Formation energy, volume per atom and minimum optical phonon frequency of crystals that contain antimony

For 10 crystals that contain antimony, the formation energy, volume per atom and minimum optical phonon frequency were calculated with r2SCAN. The calculations were run in the unnamed code, and the results are collected in the table. The mean atomic mass is derived from the formula of each crystal rather than calculated.

| crystal | formation energy (eV/atom) | volume per atom (Å³) | mean atomic mass (u) | min. optical phonon at Γ (cm⁻¹) |
|---|---|---|---|---|
| In6BSb7 (R3) | -0.103 | 32.04 | 111 | 47.07 |
| ZnSnSb2 (I-42d) | -0.108 | 31.55 | 107 | 49.16 |
| GaIn5Sb6 (P3m1) | -0.214 | 34.21 | 115 | 23.41 |
| GaIn6Sb7 (R3) | -0.239 | 34.21 | 115 | 47.19 |
| AlGaInSb3 (Cm) | -0.240 | 31.03 | 96 | 50.01 |
| AlIn6Sb7 (R3) | -0.244 | 34.25 | 112 | 47.34 |
| In3Sb2As (I-4m2) | -0.272 | 32.92 | 110 | 40.22 |
| Cs2BiSbO4 (C2) | -1.545 | 24.28 | 83 | 45.53 |
| Na2BiSbO4 (C2) | -1.548 | 15.45 | 55 | 67.56 |
| K2BiSbO4 (C2) | -1.574 | 18.90 | 59 | 64.44 |

The highest minimum optical phonon frequency in the table is found for Na2BiSbO4 (67.56 cm⁻¹), the lowest for GaIn5Sb6 (23.41 cm⁻¹). A tendency can be seen for the mean atomic mass to be lower in crystals whose minimum optical phonon frequency is higher. An exception is found for GaIn6Sb7 and In3Sb2As: the minimum optical phonon frequency of GaIn6Sb7 is higher (47.19 cm⁻¹ against 40.22 cm⁻¹), yet its mean atomic mass is higher (115 u against 110 u). Among the listed crystals, 3 contain oxygen. Their mean minimum optical phonon frequency is 59.18 cm⁻¹, against 43.49 cm⁻¹ for the others.